We now look at 7 films that contain sulfur. Their electron affinity and band gap, as given below, come from PBEsol calculations carried out in GPAW 26.7.0. The crystal structures used here had been relaxed beforehand with r2SCAN.

| crystal | crystal structure | film | electron affinity (eV) | band gap (eV) |
|---|---|---|---|---|
| ZrHfS4(100) | I-4m2 | 5.1 Å | 5.047 | 1.21 |
| HgPbS2(11-20) | R3m | 6.1 Å | 4.046 | 1.31 |
| Hg2TeS(11-20) | R3m | 4.4 Å | 3.838 | 1.41 |
| GeSnSeS(11-20) | R3m | 4.0 Å | 3.582 | 1.13 |
| PbSnS2(010) | Amm2 | 4.1 Å | 3.568 | 1.32 |
| GaInTeS2(010) | Imm2 | 15.0 Å | 3.340 | 1.79 |
| RbKS3(100) | Cmc2_1 | 7.4 Å | 2.924 | 1.56 |

For the band gap, the two extremes are GaInTeS2(010), at 1.79 eV, and GeSnSeS(11-20), at 1.13 eV. Crystals with a larger band gap mostly have a smaller electron affinity, although this is a tendency rather than a strict rule. Compare HgPbS2(11-20) with GeSnSeS(11-20). Although the band gap of HgPbS2(11-20) (1.31 eV) is larger than that of GeSnSeS(11-20) (1.13 eV), the electron affinity of HgPbS2(11-20) (4.046 eV) is larger than that of GeSnSeS(11-20) (3.582 eV).